## Crystals of space group Pmm2: Young's modulus and Poisson's ratio

Here are 6 crystals of space group Pmm2, and for each one we've got the Young's modulus and Poisson's ratio, computed with PBEsol using VASP.

```
crystal     Young's modulus (GPa)  Poisson's ratio
SiGe2Sn                       100            0.237
TiNbN2                        465            0.243
Al4As3P                       104            0.271
Al6Sb3AsP2                     89            0.272
Al2In2As3P                     86            0.284
Cd4Te3Se                       39            0.351
```

The range of Young's modulus runs from 39 GPa for Cd4Te3Se up to 465 GPa for TiNbN2. Poisson's ratio and Young's modulus mostly pull in opposite directions in this table. It doesn't hold for TiNbN2 compared with SiGe2Sn. Its Poisson's ratio is higher (0.243 against 0.237), yet its Young's modulus, at 465 GPa, is higher than that of SiGe2Sn, at 100 GPa.